## Crystals of three elements: mean nearest-neighbour distance, bulk modulus and longitudinal speed of sound

Let us work through a set of 13 crystals of three elements. Their mean nearest-neighbour distance, bulk modulus and longitudinal speed of sound were calculated with UPET at the PET-OMAD-S level and are listed below.

| crystal | structure | mean nearest-neighbour distance (Å) | bulk modulus (GPa) | longitudinal speed of sound (km/s) |
|---|---|---|---|---|
| Al3AsP2 | I-4m2 | 2.389 | 77.89 | 6.803 |
| HfTiN2 | C2/m | 2.154 | 264.24 | 6.770 |
| NaScS2 | R-3m | 2.641 | 53.28 | 5.990 |
| Zn3CdO4 | Pm-3m | 2.203 | 172.54 | 5.968 |
| Sc2SeS | P4/mmm | 2.637 | 95.32 | 5.940 |
| Hf5CN4 | R-3m | 2.247 | 258.11 | 5.869 |
| La2SO2 | P-3m1 | 2.515 | 93.88 | 5.080 |
| CaAsP2 | C2/m | 2.416 | 50.41 | 4.996 |
| TaAgW3 | Cm | 2.695 | 240.27 | 4.442 |
| K2HCl | R-3m | 2.943 | 15.46 | 3.980 |
| Cd8TeSe7 | C2/m | 2.795 | 62.78 | 3.765 |
| TaCu3Se4 | P-43m | 2.431 | 35.50 | 3.136 |
| K8Te3Se | Pm-3m | 3.393 | 14.82 | 3.111 |

Reading down the longitudinal speed of sound column, Al3AsP2 has the highest value at 6.803 km/s, and K8Te3Se has the lowest at 3.111 km/s. As a rule, a higher longitudinal speed of sound tends to come with a smaller mean nearest-neighbour distance in this table, though not in every case.

An exception appears with NaScS2 and CaAsP2. Although NaScS2 has the higher longitudinal speed of sound (5.990 km/s against 4.996 km/s), its mean nearest-neighbour distance of 2.641 Å is larger than the 2.416 Å of CaAsP2. Likewise, compare TaAgW3 with TaCu3Se4. Although TaAgW3 has the higher longitudinal speed of sound of the two (4.442 km/s against 3.136 km/s), its mean nearest-neighbour distance is larger (2.695 Å against 2.431 Å). TaCu3Se4 and K8Te3Se are close in longitudinal speed of sound (3.136 km/s and 3.111 km/s) and still differ clearly in mean nearest-neighbour distance (2.431 Å and 3.393 Å). Among the crystals, 4 contain selenium. Their longitudinal speed of sound averages 3.988 km/s, and that of the other crystals averages 5.544 km/s.